### Mean nearest-neighbour distance, effective hole mass and density of crystals of space group R-3m that contain selenium

I calculated the mean nearest-neighbour distance, effective hole mass and density of 6 crystals of space group R-3m that contain selenium with LDA, running CP2K, and set out the values in the table below.

\begin{tabular}{lrrr}
\hline
crystal & mean nearest-neighbour distance (Å) & hole mass (mₑ) & density (g/cm³) \\
\hline
MnBi2Te2Se2 & 2.841 & 0.213 & 7.72 \\
MgAl2Se2S2 & 2.292 & 1.053 & 3.26 \\
Sc2Se3 & 2.611 & 0.685 & 4.80 \\
Mg3ZnSe4 & 2.683 & 0.540 & 4.81 \\
La2SeCl2F2 & 2.655 & 0.869 & 5.18 \\
MnSe & 2.624 & 0.182 & 6.16 \\
\hline
\end{tabular}

- No crystal in the table exceeds MnBi2Te2Se2 in mean nearest-neighbour distance (2.841 Å), and none falls below MgAl2Se2S2 (2.292 Å).
- On the whole, crystals with a larger mean nearest-neighbour distance also have a higher density, although the rule is not without exceptions.
- Consider Mg3ZnSe4 and MnSe. The mean nearest-neighbour distance is 2.683 Å for Mg3ZnSe4 and 2.624 Å for MnSe, so Mg3ZnSe4 has the larger mean nearest-neighbour distance. Its density, however, is lower: 4.81 g/cm³, as against 6.16 g/cm³.